Below are 14 crystals of three elements. For each one the table gives the elastic constant C44, elastic constant C13 and volume per atom, as calculated with MACE-MPA-0 in MACE 0.3.16.

\begin{tabular}{lrrrr}
\hline
crystal & structure & C44 (GPa) & C13 (GPa) & volume per atom (Å³) \\
\hline
BaLaBi & I4/mmm & 13.3 & 17 & 39.92 \\
SrMgTe2 & P4/mmm & 18.5 & 16 & 33.05 \\
Na5AuSb2 & R-3m & 3.4 & 9 & 27.63 \\
Mg2Zn3Se5 & R3m & 17.6 & 30 & 25.11 \\
CdSnS3 & R-3 & 8.0 & 37 & 22.68 \\
CoNiSn4 & P4/nmm & 24.9 & 47 & 20.20 \\
MgGa6Ir6 & P6/mmm & 7.9 & 113 & 16.14 \\
Pd4PtGe & P-6m2 & 15.5 & 109 & 15.58 \\
AlGaIr2 & P4/mmm & 105.6 & 218 & 13.91 \\
CaZn5O6 & P31m & 31.2 & 89 & 13.18 \\
Co4WMo3 & P-6m2 & 47.4 & 160 & 13.17 \\
TaCo4Mo & P-6m2 & 74.5 & 155 & 12.49 \\
TaMoC2 & P-3m1 & 174.8 & 310 & 11.05 \\
NbMnC2 & P6\_3/mmc & 104.0 & 209 & 9.85 \\
\hline
\end{tabular}

The table spans elastic constant C44 values from 3.4 GPa for Na5AuSb2 up to 174.8 GPa for TaMoC2. Crystals with a higher elastic constant C13 tend to have a higher elastic constant C44 as well, though there are exceptions. Exceptions exist. For MgGa6Ir6, the elastic constant C13 is 113 GPa and the elastic constant C44 7.9 GPa, for SrMgTe2 they are 16 GPa and 18.5 GPa, so the elastic constant C13 of MgGa6Ir6 is higher while its elastic constant C44 is lower. On average, the elastic constant C44 is 98.9 GPa for the 3 crystals that contain molybdenum, and 31.8 GPa for the others.